**Crystals that contain titanium: density and maximum atomic spin moment**

Using PBE as implemented in GPAW 26.7.0, we obtain the density and maximum atomic spin moment of 9 crystals that contain titanium, shown in the table. We take the mean atomic mass from the formula, so it does not depend on the calculations.

```
crystal           structure  density (g/cm³)  max. spin moment of an atom (μB)  mean atomic mass (u)
TiFe2O4              spinel            4.795                              3.50                 31.94
YTiAl2O6              I-42m            4.833                              0.78                 28.67
KTiH3      cubic perovskite            2.363                              1.19                 18.00
La2TiFeO6             Fm-3m            6.392                              3.59                 47.75
Zr2Ti              P6_3/mmc            5.858                              0.72                 76.77
TiTl3F6               Fm-3m            6.365                              0.48                 77.50
TiVO3                   R3c            4.632                              2.06                 29.36
Ti2CoSi               F-43m            5.561                              1.16                 45.69
Na2TiNiO4              P2/m            4.191                              1.55                 27.07
```

Crystals with a higher density tend to have a higher mean atomic mass as well, although the trend is not strict. The tendency does not hold for YTiAl2O6 and TiFe2O4. With a density of 4.833 g/cm³, YTiAl2O6 exceeds TiFe2O4 (4.795 g/cm³) in this respect, but its mean atomic mass of 28.67 u is lower than that of TiFe2O4, which is 31.94 u. Although the density of La2TiFeO6 (6.392 g/cm³) is close to that of TiTl3F6 (6.365 g/cm³), the two differ clearly in mean atomic mass, with 47.75 u and 77.50 u.